Computed density of states near the Fermi level, maximum atomic spin moment, change in volume per atom and distance to the site's neighbours, point defects in crystals that contain platinum

The table below lists the density of states near the Fermi level, maximum atomic spin moment, change in volume per atom and distance to the site's neighbours of 19 point defects in crystals that contain platinum, which I calculated with PBEsol in VASP 6.6.1.

```
crystal    crystal structure                                          defect  DOS within 0.4 eV of the Fermi level (states/eV per atom)  max. spin moment of an atom (μB)  change in volume (%)  mean distance to neighbours (Å)
Al3CoPtRu               P4mm                      Ni-doped, cell of 24 atoms                                                        0.4                               0.5                  -0.8                           2.7132
Fe3Co2Pt              P4/mmm                                        12.5% Ru                                                        1.1                               2.8                   1.6                           2.5484
CoCuPt                  P3m1                                        11.1% Ru                                                        1.0                               1.8                   0.9                           2.6236
MnFeNi5Pt             P4/mmm                                           5% Li                                                        0.9                               3.3                   0.2                           2.5248
Pt                       fcc                                        12.5% Ni                                                        1.4                               0.9                  -3.2                           2.7400
Fe3Pt             Cu3Au type                                        8.33% Mn                                                        1.2                               2.9                   0.8                           2.6153
Fe3CoNiPt               P4mm                                        16.7% Al                                                        0.9                               2.8                   1.1                           2.5921
MnPtSb          half-Heusler                                          25% Zn                                                        0.3                               4.0                   2.0                           2.6955
CoNiPt                  P3m1                                          25% Pd                                                        1.1                               1.9                   2.6                           2.6298
FeNi4Pt                 P3m1                                        6.25% Li                                                        1.2                               2.5                   0.1                           2.5558
NiCu8Pt3                Pmmm                                        12.5% Co                                                        0.7                               1.9                  -0.4                           2.5685
AuPt3             Cu3Au type                      Fe-doped, cell of 32 atoms                                                        1.0                               3.2                  -0.9                           2.7353
GdPt2Sn             P6_3/mmc                                        12.5% Al                                                        0.5                               6.8                  -0.9                           2.6201
CoPt                    R-3m                                        12.5% Zn                                                        1.1                               1.8                   0.9                           2.6622
VPt3              Cu3Au type                                          25% Ti                                                        1.0                               1.4                   0.7                           2.7451
Ti2VPt               Heusler                      Ag-doped, cell of 32 atoms                                                        1.0                               0.8                   0.6                           2.7178
Ni2Pt                  P-3m1  25% Ag, −3% biaxial strain in the (0001) plane                                                        1.2                               0.7                   5.1                           2.6792
Ni3Pt                   R-3m                                        16.7% Pd                                                        1.5                               0.8                   4.2                           2.6155
Co3Ni3Pt2               P4mm                                        8.33% Zn                                                        1.2                               1.8                   0.6                           2.5847
```

In this set, knowing the change in volume per atom of a crystal tells me little about its density of states near the Fermi level. Ni2Pt with 25% Ag has the largest change in volume per atom in the table, 5.1 %, and Pt with 12.5% Ni has the smallest change in volume per atom, -3.2 %.